The table below gives the elastic constant C33, bulk modulus and transverse speed of sound for 10 crystals of space group P6_3/mmc, all of them calculated with PET-OMat-S in UPET.

\begin{tabular}{lrrr}
\hline
crystal & C33 (GPa) & bulk modulus (GPa) & transverse speed of sound (km/s) \\
\hline
TiAlAg & 154 & 106.50 & 3.001 \\
YIn3C3 & 159 & 105.67 & 3.199 \\
ScTi2N & 212 & 107.17 & 3.434 \\
Ti3TaC2 & 264 & 170.22 & 2.784 \\
Ni2Sn & 266 & 150.41 & 2.054 \\
Cr3Sn & 275 & 148.12 & 2.702 \\
TaAl2C2 & 283 & 158.57 & 3.342 \\
ScMoC2 & 348 & 219.90 & 4.785 \\
Nb2MnCo3 & 370 & 195.72 & 3.331 \\
Nb2BP & 394 & 194.08 & 4.564 \\
\hline
\end{tabular}

- In this set, the elastic constant C33 is highest for Nb2BP and lowest for TiAlAg, at 394 GPa and 154 GPa respectively.
- I observe a general tendency for the bulk modulus to be higher in crystals whose elastic constant C33 is higher, with some exceptions.
- This does not hold for Cr3Sn and Ti3TaC2. Although Cr3Sn has the higher elastic constant C33 (275 GPa against 264 GPa), its bulk modulus (148.12 GPa) is lower than that of Ti3TaC2 (170.22 GPa).
- The comparison of Nb2BP with ScMoC2 runs against the tendency too: the elastic constant C33 is higher for Nb2BP (394 GPa) than for ScMoC2 (348 GPa), but the bulk modulus of Nb2BP (194.08 GPa) is lower than the 219.90 GPa I calculate for ScMoC2.
- The 3 crystals that contain titanium have a mean elastic constant C33 of 210 GPa, compared with 299 GPa for the remaining ones.